Computed outward shift of the neighbours and maximum shift of a host atom across point defects in crystals that contain indium

The table below lists outward shift of the neighbours and maximum shift of a host atom for 7 point defects in crystals that contain indium. All values were calculated with PBE in VASP.

| crystal | crystal structure | defect | mean outward shift of neighbours (Å) | max. shift of a host atom (Å) |
|---|---|---|---|---|
| AlGaInP3 | P3m1 | P-on-Ga antisite, cell of 24 atoms | -0.023 | 0.173 |
| AlGaIn2Sb4 | Pm | Al-on-Ga antisite, cell of 32 atoms | 0.000 | 0.005 |
| AlGa4InSb6 | P3m1 | Al-on-Ga antisite (site 3 of 4), cell of 36 atoms | 0.003 | 0.005 |
| AlInP2 | P3m1 | Al-on-P antisite (next to 4 Al), cell of 32 atoms | 0.157 | 0.164 |
| GaIn4Sb3P2 | R3m | In-on-P antisite (next to 1 Ga and 3 In), cell of 30 atoms | 0.172 | 0.307 |
| InP | wurtzite | In-on-P antisite, cell of 36 atoms | 0.178 | 0.218 |
| In2AsP | R3m | In-on-P antisite, cell of 28 atoms | 0.198 | 0.264 |

The outward shift of the neighbours is largest for the In-on-P antisite in In2AsP (0.198 Å) and smallest for the P-on-Ga antisite in AlGaInP3 (-0.023 Å). Crystals with a larger maximum shift of a host atom tend to have a larger outward shift of the neighbours as well. The trend does not hold for the P-on-Ga antisite in AlGaInP3 and the Al-on-Ga antisite in AlGa4InSb6. Although the P-on-Ga antisite in AlGaInP3 has the larger maximum shift of a host atom (0.173 Å versus 0.005 Å), its outward shift of the neighbours of -0.023 Å is smaller than the 0.003 Å of the Al-on-Ga antisite in AlGa4InSb6. On average, the outward shift of the neighbours is 0.034 Å for the 4 crystals that contain aluminium and 0.183 Å for the others.